**Crystals that contain gallium: density, volume per atom and band gap**

All values in the table were calculated with SCAN using GPAW 26.7.0. They cover the density, volume per atom and band gap of 15 crystals that contain gallium.

| crystal | structure | density (g/cm³) | volume per atom (Å³) | band gap (eV) |
|---|---|---|---|---|
| GaCo | CsCl type | 9.34 | 11.433 | 0.0 |
| GaAuTe2 | R-3m | 9.18 | 23.589 | 0.0 |
| GaNi | CsCl type | 9.06 | 11.765 | 0.0 |
| GaBi | zinc blende | 7.35 | 31.476 | 0.0 |
| GaBAs2 | P-4m2 | 5.33 | 17.939 | 0.7 |
| GaAs | wurtzite | 5.26 | 22.816 | 0.7 |
| GaP | P4/mmm | 5.21 | 16.039 | 0.0 |
| GaAl3N4 | Pm-3m | 4.99 | 8.595 | 2.4 |
| GaSi | I-4m2 | 4.85 | 16.746 | 0.0 |
| AlGaSbAs | R3m | 4.75 | 25.626 | 0.7 |
| Al2Ga2SbAs3 | P-4m2 | 4.61 | 24.315 | 1.1 |
| Ga3InP4 | P-43m | 4.29 | 21.664 | 1.6 |
| AlGa2AsP2 | P3m1 | 3.95 | 21.259 | 1.8 |
| AlGaAsP | Pmm2 | 3.89 | 21.625 | 1.6 |
| AlGa2BP4 | P-42m | 3.47 | 18.029 | 1.3 |

Crystals with a higher density tend to have a smaller band gap. The trend does not hold for GaBAs2 compared with GaSi. With a density of 5.33 g/cm³ against 4.85 g/cm³, GaBAs2 still has the larger band gap, 0.7 eV against 0.0 eV. Likewise, GaAl3N4 has a higher density than AlGa2BP4 (4.99 g/cm³ vs. 3.47 g/cm³) but the larger band gap of the two (2.4 eV vs. 1.3 eV).